Computed maximum zone-centre phonon frequency without LO shift, shear modulus and Poisson's ratio of crystals of space group Pmm2

For 8 crystals of space group Pmm2, maximum zone-centre phonon frequency without LO shift, shear modulus and Poisson's ratio were calculated with PBEsol in the unnamed code. The table sums up what came out.

| crystal | max. phonon at Γ, no LO shift (cm⁻¹) | shear modulus (GPa) | Poisson's ratio |
|---|---|---|---|
| MgZn5S6 | 370.58 | 30.59 | 0.32 |
| MgZn5Se6 | 300.85 | 25.43 | 0.32 |
| MgZn5Te6 | 268.15 | 21.02 | 0.31 |
| AlGa3Bi3P | 344.14 | 24.08 | 0.29 |
| BaSrZr2O6 | 749.98 | 81.00 | 0.28 |
| AlGaSbAs | 342.19 | 34.40 | 0.26 |
| Ta2WMoP4 | 427.47 | 141.07 | 0.25 |
| TaVN2 | 648.06 | 255.16 | 0.21 |

The maximum zone-centre phonon frequency without LO shift is highest for BaSrZr2O6, at 749.98 cm⁻¹, and lowest for MgZn5Te6, at 268.15 cm⁻¹. Sorting by shear modulus mostly sorts by maximum zone-centre phonon frequency without LO shift as well: crystals with a higher shear modulus generally show a higher maximum zone-centre phonon frequency without LO shift.

MgZn5Se6 and AlGa3Bi3P are a case where it does not hold. MgZn5Se6 has 25.43 GPa for shear modulus and AlGa3Bi3P has 24.08 GPa, yet the maximum zone-centre phonon frequency without LO shift of MgZn5Se6 is lower, at 300.85 cm⁻¹ against 344.14 cm⁻¹. The maximum zone-centre phonon frequency without LO shift drops steadily through MgZn5S6 370.58 cm⁻¹, MgZn5Se6 300.85 cm⁻¹, MgZn5Te6 268.15 cm⁻¹, as one element moves down its group.